### The electron affinity, ionisation energy and minimum direct gap of films with (11-20) faces

This section records the electron affinity, ionisation energy and minimum direct gap calculated for 13 films with (11-20) faces. All values came from revPBE calculations carried out in GPAW 26.7.0. These calculations were based on structures that had earlier been relaxed with PBE.

| crystal | crystal structure | film | electron affinity (eV) | ionisation energy (eV) | minimum direct gap (eV) |
|---|---|---|---|---|---|
| MgHgS2(11-20) | R3m | 8.3 Å | 4.317 | 6.088 | 1.771 |
| GaInSbAs(11-20) | P3m1 | 8.7 Å | 3.820 | 4.824 | 1.004 |
| Zn3CdSe2S2(11-20) | P3m1 | 10.0 Å | 3.857 | 5.672 | 1.814 |
| ZnCdTe2(11-20) | R3m | 9.0 Å | 3.552 | 5.205 | 1.654 |
| CaClF(11-20) | P6_3/mmc | 3.9 Å | 2.408 | 7.966 | 5.559 |
| NaBiSeS(11-20) | R3m | 8.3 Å | 3.013 | 4.806 | 1.947 |
| Cs2O(11-20) | R-3m | 10.7 Å | 1.329 | 1.949 | 0.643 |
| AlIn2As3(11-20) | P3m1 | 6.4 Å | 4.438 | 5.011 | 0.795 |
| Ag2BrCl(11-20) | R-3m | 8.1 Å | 4.419 | 5.663 | 1.244 |
| GaInP2(11-20) | P3m1 | 8.1 Å | 3.626 | 5.377 | 1.751 |
| AlInAsP(11-20) | R3m | 10.3 Å | 4.132 | 5.096 | 1.201 |
| KNaCl2(11-20) | R-3m | 10.6 Å | 1.463 | 5.758 | 4.301 |
| BN(11-20) | wurtzite | 5.1 Å | 2.458 | 6.435 | 3.977 |

The ionisation energy and the minimum direct gap generally rose together: a higher ionisation energy mostly went with a larger minimum direct gap. This tendency did not hold for Ag2BrCl(11-20) and NaBiSeS(11-20). Although Ag2BrCl(11-20) had the higher ionisation energy (5.663 eV against 4.806 eV), its minimum direct gap of 1.244 eV was smaller than the 1.947 eV of NaBiSeS(11-20). Of the crystals in the table, CaClF(11-20) had the largest minimum direct gap, at 5.559 eV, and Cs2O(11-20) the smallest, at 0.643 eV.